**Band gap and volume per atom for a set of crystals that contain aluminium**

This table collects band gap and volume per atom for 12 crystals that contain aluminium, each calculated with PW91 in Quantum ESPRESSO.

| crystal | band gap (eV) | volume per atom (Å³) |
|---|---|---|
| AlN (wurtzite) | 4.05 | 10.6 |
| Al3BN4 (P-43m) | 3.40 | 9.4 |
| AlN (zinc blende) | 3.34 | 10.7 |
| AlBN2 (P-4m2) | 3.10 | 8.2 |
| InAlN2 (R-3m) | 1.72 | 10.7 |
| Al3AsP2 (P3m1) | 1.39 | 21.7 |
| Al2SbP (P-4m2) | 0.65 | 25.1 |
| Al2Ru3Si (P-3m1) | 0.00 | 13.2 |
| AlPt (P2_13) | 0.00 | 14.8 |
| TiAl3 (I4/mmm) | 0.00 | 15.9 |
| VAl3 (I4/mmm) | 0.00 | 14.7 |
| AlCu (NiAs type) | 0.00 | 15.6 |

AlN (wurtzite) and InAlN2 match closely in volume per atom (10.6 Å³, 10.7 Å³) and still differ clearly in band gap (4.05 eV, 1.72 eV). On the whole, band gap runs against volume per atom: where the volume per atom is larger, the band gap tends to be smaller.

The trend does not hold for Al3AsP2 and Al2Ru3Si. Although the volume per atom of Al3AsP2 is larger (21.7 Å³ versus 13.2 Å³), its band gap is larger (1.39 eV versus 0.00 eV). Likewise, Al2SbP has a larger volume per atom than AlPt, 25.1 Å³ compared with 14.8 Å³, while its band gap is larger, with 0.65 eV for Al2SbP and 0.00 eV for AlPt. The mean band gap is 3.12 eV among the 5 crystals that contain nitrogen and 0.29 eV among the others.

With PW91, calculated volumes usually come out slightly large, so the densities are slightly low.